# Crystals that contain mercury: Debye temperature, elastic constant C44 and density

Each of the 15 crystals that contain mercury in the table was calculated with PET-OMAD-S in UPET 0.3.1, and the table gives the resulting Debye temperature, elastic constant C44 and density.

| crystal | elastic Debye temperature (K) | C44 (GPa) | density (g/cm³) |
|---|---|---|---|
| Li5Hg (P-6m2) | 160.9 | 6.67 | 3.22 |
| KHgCl3 (cubic perovskite) | 169.2 | 7.26 | 4.04 |
| Ag2HgI4 (P-42m) | 91.3 | 8.64 | 6.01 |
| Zn3HgTe2Se2 (P3m1) | 176.0 | 12.04 | 6.31 |
| MgHg3Te2S2 (P3m1) | 154.3 | 12.54 | 6.76 |
| CdHgS2 (R3m) | 182.1 | 13.74 | 6.26 |
| HfHg2Se4 (I-4) | 132.1 | 14.70 | 7.59 |
| Zn3Hg3TeSe2S3 (P31m) | 195.9 | 16.08 | 6.63 |
| HgSnAsN (P3m1) | 221.7 | 17.08 | 7.66 |
| Zn3Cd3HgSe7 (R3m) | 205.1 | 17.25 | 5.94 |
| MgZn3HgS5 (R3m) | 278.8 | 21.05 | 4.60 |
| Hg5Se2S3 (I-4m2) | 148.3 | 21.46 | 7.82 |
| Cd3HgS4 (P-4m2) | 196.1 | 24.41 | 5.56 |
| MgHg2N2 (P-3m1) | 273.7 | 53.34 | 10.85 |
| NiCu2Hg (P4/mmm) | 288.7 | 65.91 | 12.25 |

Of all the entries, NiCu2Hg reaches the highest Debye temperature and Ag2HgI4 the lowest, with 288.7 K and 91.3 K respectively. In most pairs of crystals, the one with the higher Debye temperature also has the higher elastic constant C44. The tendency does not hold for CdHgS2 and Hg5Se2S3. Although the Debye temperature of CdHgS2 is higher (182.1 K compared with 148.3 K), its elastic constant C44 of 13.74 GPa is lower than the 21.46 GPa of Hg5Se2S3. Although the Debye temperature of MgZn3HgS5 (278.8 K) is close to that of MgHg2N2 (273.7 K), the two differ noticeably in elastic constant C44, with 21.05 GPa against 53.34 GPa. Calculations of this kind do not show whether all of these crystals can be made, and some of them exist only on paper.